Density of states near the Fermi level and Fermi velocity of crystals of three elements

Below are 12 crystals of three elements with their density of states near the Fermi level and Fermi velocity. We computed them with MS2, using VASP 6.6.1. The structures were relaxed beforehand with PBEsol. The column with mean atomic mass needs no calculation. The formula fixes it.

```json
[
  {"crystal": "Ge2SnAs", "structure": "Pmm2", "DOS within 0.2 eV of the Fermi level (states/eV per atom)": 0.39, "mean Fermi velocity (×10⁵ m/s)": 9.7, "mean atomic mass (u)": 84.7},
  {"crystal": "Nb2CN", "structure": "R-3m", "DOS within 0.2 eV of the Fermi level (states/eV per atom)": 0.30, "mean Fermi velocity (×10⁵ m/s)": 7.5, "mean atomic mass (u)": 53.0},
  {"crystal": "MnPd2Sb", "structure": "Heusler", "DOS within 0.2 eV of the Fermi level (states/eV per atom)": 0.37, "mean Fermi velocity (×10⁵ m/s)": 6.1, "mean atomic mass (u)": 97.4},
  {"crystal": "Hg2TeS", "structure": "R-3m", "DOS within 0.2 eV of the Fermi level (states/eV per atom)": 0.50, "mean Fermi velocity (×10⁵ m/s)": 5.9, "mean atomic mass (u)": 140.2},
  {"crystal": "NaInO", "structure": "P4/mmm", "DOS within 0.2 eV of the Fermi level (states/eV per atom)": 0.22, "mean Fermi velocity (×10⁵ m/s)": 5.8, "mean atomic mass (u)": 51.3},
  {"crystal": "InBSb2", "structure": "P3m1", "DOS within 0.2 eV of the Fermi level (states/eV per atom)": 0.22, "mean Fermi velocity (×10⁵ m/s)": 5.2, "mean atomic mass (u)": 92.3},
  {"crystal": "RhIr2Mo", "structure": "P3m1", "DOS within 0.2 eV of the Fermi level (states/eV per atom)": 0.87, "mean Fermi velocity (×10⁵ m/s)": 4.5, "mean atomic mass (u)": 145.8},
  {"crystal": "ZnRuP2", "structure": "R3m", "DOS within 0.2 eV of the Fermi level (states/eV per atom)": 0.68, "mean Fermi velocity (×10⁵ m/s)": 3.8, "mean atomic mass (u)": 57.1},
  {"crystal": "TaNbC", "structure": "R3m", "DOS within 0.2 eV of the Fermi level (states/eV per atom)": 0.64, "mean Fermi velocity (×10⁵ m/s)": 3.8, "mean atomic mass (u)": 95.3},
  {"crystal": "CoNi2Cu", "structure": "I-4m2", "DOS within 0.2 eV of the Fermi level (states/eV per atom)": 0.74, "mean Fermi velocity (×10⁵ m/s)": 3.3, "mean atomic mass (u)": 60.0},
  {"crystal": "MnCoPb", "structure": "half-Heusler", "DOS within 0.2 eV of the Fermi level (states/eV per atom)": 1.14, "mean Fermi velocity (×10⁵ m/s)": 2.9, "mean atomic mass (u)": 107.0},
  {"crystal": "Ni2NCl", "structure": "P3m1", "DOS within 0.2 eV of the Fermi level (states/eV per atom)": 0.75, "mean Fermi velocity (×10⁵ m/s)": 2.7, "mean atomic mass (u)": 41.7}
]
```

Crystals with a higher Fermi velocity mostly have a lower density of states near the Fermi level. The trend fails for Ge2SnAs and NaInO. Ge2SnAs has the higher Fermi velocity of the two, 9.7 ×10⁵ m/s against 5.8 ×10⁵ m/s. Still, its density of states near the Fermi level is higher, at 0.39 states/eV per atom against 0.22 states/eV per atom.